**Table of density of states near the Fermi level and work function for films that contain silicon**

10 films that contain silicon listed. Their density of states near the Fermi level and work function were calculated with r2SCAN+rVV10, run in VASP 6.6.1. Before these runs, all structures were relaxed with PBE.

```
crystal          crystal structure                    film  DOS within 0.2 eV of the Fermi level (states/eV per atom)  work function (eV)
Ta2NbSiC2(110)                I4mm                   8.7 Å                                                      0.335                 4.4
PtSi(010)                     Pnma                   7.3 Å                                                      0.373                 5.0
BaSi2(110)                I4_1/amd                   6.6 Å                                                      0.405                 3.1
TiNiSi2(100)                Pmn2_1                   7.6 Å                                                      0.423                 4.4
ScTaRu2Si2(100)             Pmn2_1                   6.0 Å                                                      0.612                 4.5
SrSi(001)                     Cmcm                   8.1 Å                                                      0.613                 3.1
TiIrSi2(010)                Pmc2_1                   9.3 Å                                                      0.618                 4.8
Ti2SiC(100)                 Pmn2_1                   4.5 Å                                                      0.666                 4.0
Hf2CoPtSi2(110)                  –  8 Å, Pt at the surface                                                      0.705                 4.4
VW3Si8(010)                   Immm                   3.9 Å                                                      1.002                 4.6
```

VW3Si8(010) has the highest density of states near the Fermi level in the table, 1.002 states/eV per atom. Ta2NbSiC2(110) has the lowest, 0.335 states/eV per atom. Work function and density of states near the Fermi level do not follow each other here in any clear way.